Computed longitudinal speed of sound and elastic constant C44 for crystals that contain copper

We consider 13 crystals that contain copper. Their longitudinal speed of sound and elastic constant C44 were calculated at the PET-OMat-S level with UPET and are listed in the table. The mean atomic mass needs no calculation, since it follows from the chemical formula alone.

| crystal | structure | longitudinal speed of sound (km/s) | mean atomic mass (u) | C44 (GPa) |
|---|---|---|---|---|
| Cu7W | Fm-3m | 4.5 | 79 | 64.2 |
| Al2CuAsS2 | I-4m2 | 5.9 | 43 | 47.1 |
| AlCoCu | I4mm | 5.9 | 50 | 113.7 |
| Mg3Cu3As4 | P-43m | 4.3 | 56 | 16.9 |
| Al6Cu2Pt | P-3m1 | 5.4 | 54 | 36.8 |
| CoCu2Ag | R-3m | 4.5 | 73 | 35.8 |
| CoNi2Cu | I-4m2 | 5.6 | 60 | 113.9 |
| Co5Ni2Cu | P3m1 | 5.6 | 59 | 68.1 |
| Ni2Cu3AgSn2 | R3m | 4.0 | 82 | 17.4 |
| KCuH3 | cubic perovskite | 5.7 | 21 | 57.0 |
| Fe5Cu4Pt | P4/mmm | 5.1 | 73 | 103.2 |
| CuGeAsSe | R3m | 4.3 | 73 | 25.8 |
| Al2CuAg | R3m | 5.2 | 56 | 49.1 |

The highest elastic constant C44 in the table belongs to CoNi2Cu (113.9 GPa), and the lowest to Mg3Cu3As4 (16.9 GPa). In general, the longitudinal speed of sound is higher where the elastic constant C44 is higher, with some exceptions. An example that departs from the trend is Fe5Cu4Pt. Its elastic constant C44 of 103.2 GPa lies above the 47.1 GPa of Al2CuAsS2, yet its longitudinal speed of sound is lower: 5.1 km/s against 5.9 km/s. Taking only the 4 crystals that contain cobalt, the mean elastic constant C44 comes to 82.9 GPa. Over all other entries it is 46.4 GPa.